### Carbon-doped crystals that contain nitrogen, with gap between filled and empty levels and maximum atomic spin moment

The table lists gap between filled and empty levels and maximum atomic spin moment for 12 carbon-doped crystals that contain nitrogen. All values were calculated with HSE06 in VASP 6.6.1. The crystal structures had been relaxed with a different method, PBEsol, before these calculations.

| crystal | crystal structure | defect | gap between filled and empty levels (eV) | max. spin moment of an atom (μB) |
|---|---|---|---|---|
| Si3Ge3N8 | P-6 | C-doped, cell of 28 atoms | 1.9 | 0.410 |
| Ge3N4 | I-43d | C-doped, cell of 28 atoms | 2.4 | 0.407 |
| Si2GeN4 | P2_1/m | C-doped, cell of 28 atoms | 2.1 | 0.397 |
| Al3NO3 | R-3m | C-doped, cell of 28 atoms | 0.0 | 0.397 |
| Si3N4 | I-43d | C-doped, cell of 28 atoms | 2.4 | 0.379 |
| BeSiN2 | I-42d | C-doped, cell of 32 atoms | 1.2 | 0.354 |
| Mg4HfN4 | P-43m | C-doped, cell of 36 atoms | 0.7 | 0.343 |
| Y2ScAlN4 | R3m | C-doped, cell of 32 atoms | 0.8 | 0.310 |
| GaAl3N4 | P-43m | C-doped, cell of 32 atoms | 0.0 | 0.291 |
| InAlN2 | R3m | C-doped, cell of 28 atoms | 0.0 | 0.260 |
| AlBN2 | C222 | C-doped, +3% biaxial strain in the (110) plane, cell of 32 atoms | 0.2 | 0.235 |
| AlN | rock salt | C-doped, cell of 32 atoms | 0.0 | 0.202 |

The 6 crystals that contain aluminium have a mean gap between filled and empty levels of 0.2 eV, the others a mean of 1.8 eV. A larger maximum atomic spin moment mostly goes with a larger gap between filled and empty levels here. Against this trend, the gap between filled and empty levels of C-doped Al3NO3 (0.0 eV) is smaller than that of C-doped Y2ScAlN4 (0.8 eV), even though the maximum atomic spin moment of C-doped Al3NO3 (0.397 μB) is larger than that of C-doped Y2ScAlN4 (0.310 μB).